None of the values below were measured. The electronic permittivity, mean nearest-neighbour distance and band gap of these 10 crystals that contain caesium were calculated with PBEsol in VASP 6.6.1. The column for mean atomic mass is the exception here: it is read off the formula, not computed.

| crystal | structure | electronic relative permittivity | mean atomic mass (u) | mean nearest-neighbour distance (Å) | band gap (eV) |
|---|---|---|---|---|---|
| Cs2TiAg2S4 | P4_2/mcm | 5.160 | 73.07 | 2.62 | 1.448 |
| CsCdBr3 | P6_3/mmc | 3.559 | 97.01 | 2.98 | 2.847 |
| CsAsCl4 | Cmmm | 3.470 | 58.27 | 2.61 | 1.950 |
| Cs2Mg2I3Br3 | P-6m2 | 3.458 | 93.48 | 2.99 | 3.485 |
| CsRbIBr | I4/mmm | 3.274 | 106.30 | 3.69 | 3.496 |
| Cs2LiLaCl6 | Fm-3m | 3.028 | 62.44 | 2.81 | 4.828 |
| CsRb3I4 | Pm-3m | 2.864 | 112.11 | 3.70 | 3.740 |
| Cs4IClF2 | P4/m | 2.791 | 91.50 | 3.06 | 3.185 |
| Cs3NaCl4 | Pm-3m | 2.492 | 70.44 | 3.36 | 4.054 |
| Cs2GeF6 | P-3m1 | 2.293 | 50.27 | 2.11 | 6.119 |

Where the electronic permittivity is higher, the band gap is mostly smaller. CsRbIBr and Cs4IClF2 go against this tendency. CsRbIBr has the higher electronic permittivity (3.274 against 2.791), yet its band gap is larger than that of Cs4IClF2: 3.496 eV compared with 3.185 eV. Looking at electronic permittivity alone, Cs2TiAg2S4 leads with 5.160, and Cs2GeF6 trails with 2.293. Measured band gaps are usually larger than those calculated with PBEsol.